Computed values for films that contain silicon: surface energy and mean nearest-neighbour distance

Calculations with PET-OMat-S in UPET give the surface energy and mean nearest-neighbour distance for each of the 12 films that contain silicon in the table.

| crystal | crystal structure | film | surface energy (J/m²) | mean nearest-neighbour distance (Å) |
|---|---|---|---|---|
| LiZrSiP(100) | P4/nmm | 5.3 Å | 1.73 | 2.4536 |
| Mg2SiSnN4(100) | I-4 | 9.5 Å | 2.65 | 1.8713 |
| CoNiPt2Si2(11-20) | R3m | 7.7 Å | 1.78 | 2.2959 |
| PdPtSi2(010) | P2_1/m | 5.4 Å | 1.29 | 2.4104 |
| PtIrSi2(100) | Pmn2_1 | 7.1 Å | 1.76 | 2.3566 |
| ZrPtSi2(010) | Pmc2_1 | 20.8 Å | 2.11 | 2.5466 |
| CaSiGe(11-20) | R3m | 9.7 Å | 0.86 | 2.6099 |
| TiSiGe(010) | Fdd2 | 8.6 Å | 1.50 | 2.5571 |
| NbW2MoSi8(010) | Cmmm | 4.0 Å | 2.16 | 2.5207 |
| Ta3Si2Ge4(001) | C2 | 20.0 Å | 1.72 | 2.6346 |
| Co2Si(100) | Pnma | 9.8 Å | 2.34 | 2.3065 |
| ZrBeSi(11-20) | P6_3/mmc | 3.7 Å | 2.13 | 2.3462 |

- On the whole, the surface energy and the mean nearest-neighbour distance move in opposite directions: where the surface energy is higher, the mean nearest-neighbour distance is mostly smaller.
- An exception can be seen in ZrPtSi2(010) and PdPtSi2(010). With a surface energy of 2.11 J/m² against 1.29 J/m², ZrPtSi2(010) has the higher surface energy, and still its mean nearest-neighbour distance is larger: 2.5466 Å against 2.4104 Å for PdPtSi2(010).
- The highest surface energy belongs to Mg2SiSnN4(100), at 2.65 J/m². The lowest surface energy belongs to CaSiGe(11-20), at 0.86 J/m².